# Table of minimum direct gaps for crystals that contain beryllium

VASP calculations with HSE06+D3(BJ) gave the minimum direct gaps of the 10 crystals that contain beryllium in the table. All crystal structures had been relaxed with r2SCAN+D3(BJ) before these calculations. The mean atomic mass is given by the formula rather than calculated.

| crystal | mean atomic mass (u) | minimum direct gap (eV) |
|---|---|---|
| BeSe (zinc blende) | 44 | 5.504 |
| BeS (NiAs type) | 21 | 4.487 |
| BeSe (wurtzite) | 44 | 5.046 |
| BeSe (P-3m1) | 44 | 5.165 |
| BeS (zinc blende) | 21 | 6.858 |
| BeS (wurtzite) | 21 | 6.273 |
| BeTe (P-3m1) | 68 | 3.369 |
| BeTe (R-3m) | 68 | 3.512 |
| BeSe (NiAs type) | 44 | 3.330 |
| BeS (P-3m1) | 21 | 5.778 |

The minimum direct gap ranges from 3.330 eV for BeSe (NiAs type) to 6.858 eV for BeS (zinc blende). On the whole, the minimum direct gap is smaller for crystals whose mean atomic mass is higher. Not every pair fits. Although the mean atomic mass of BeSe (zinc blende) is higher than that of BeS (NiAs type) (44 u, 21 u), its minimum direct gap, 5.504 eV, is larger than the 4.487 eV of BeS (NiAs type). Going down the group in BeS (P-3m1) 5.778 eV, BeSe (P-3m1) 5.165 eV, BeTe (P-3m1) 3.369 eV, each substitution decreases the minimum direct gap. Averaged over the 4 crystals that contain sulfur, the minimum direct gap is 5.849 eV, against 4.321 eV for the rest.